**Calculated Debye temperature, Poisson's ratio and volume per atom of crystals of space group Pm that contain carbon**

In this example, 15 crystals of space group Pm that contain carbon are compared. Their Debye temperature, Poisson's ratio and volume per atom were calculated with PET-MAD-S 1.6, using UPET.

```
crystal       elastic Debye temperature (K)  Poisson's ratio  volume per atom (Å³)
Si3CN4                                  888           0.1997                 10.58
TaNbC2                                  503           0.2713                 11.22
NbW2CN2                                 497           0.2937                 11.24
Hf2TaCN2                                471           0.2473                 11.55
HfTaC2                                  490           0.2320                 11.72
TiVW2C2                                 443           0.3272                 12.06
NbSiC2                                  632           0.2954                 12.26
ZrHfCN                                  570           0.1966                 12.36
TiTa2VC2                                461           0.2757                 12.87
Ta2WMoCN                                365           0.3454                 12.91
Ta8CN7                                  337           0.3631                 13.11
Si4GePb2C5                              492           0.2439                 14.38
Ga5In3C6                                405           0.2829                 14.51
Si6Ge4SnPbC4                            424           0.2700                 16.76
In3Tl5C6                                263           0.2878                 18.49
```

A larger volume per atom mostly goes with a lower Debye temperature in this table, but not in every case. An exception to this tendency is formed by ZrHfCN and Hf2TaCN2. The volume per atom of ZrHfCN is larger (12.36 Å³ against 11.55 Å³), yet its Debye temperature (570 K) is higher than that of Hf2TaCN2 (471 K). The lowest Debye temperature in this set, 263 K, belongs to In3Tl5C6, and the highest Debye temperature, 888 K, belongs to Si3CN4. When the mean Debye temperature is taken separately, 609 K is obtained for the 4 crystals that contain silicon and 437 K for the others.

Whether all of these crystals can be made is not shown by calculations of this kind, and some of them exist only on paper.